Computed values of minimum direct gaps for crystals of space group I-4

I used GPAW with HSE06@PBE to calculate the minimum direct gaps of 9 crystals of space group I-4. The table collects the results. I had relaxed the crystal structures with PBE before these calculations. The column with the mean atomic mass is taken from the formula, not from the calculations.

| crystal | minimum direct gap (eV) | mean atomic mass (u) |
|---|---|---|
| Si9Sn | 1.8 | 37.1 |
| Si5GeN8 | 5.2 | 23.2 |
| AlGaAu2S4 | 1.2 | 77.4 |
| LuTaSi2O8 | 5.5 | 45.0 |
| ZrHfGeSnO8 | 5.1 | 49.1 |
| Ag2GePbSe4 | 1.6 | 101.4 |
| ZrSi2GeO8 | 3.9 | 29.0 |
| LiZrHfBiO6 | 3.5 | 58.2 |
| SnO2 | 3.9 | 50.2 |

In most pairs of crystals, the one with the larger minimum direct gap has the lower mean atomic mass. The tendency does not hold for SnO2 and Si9Sn. The minimum direct gap of SnO2 is larger (3.9 eV against 1.8 eV), but its mean atomic mass (50.2 u) is higher than that of Si9Sn (37.1 u). For the crystals that contain oxygen, 5 in all, the minimum direct gap averages 4.4 eV, while the others average 2.5 eV.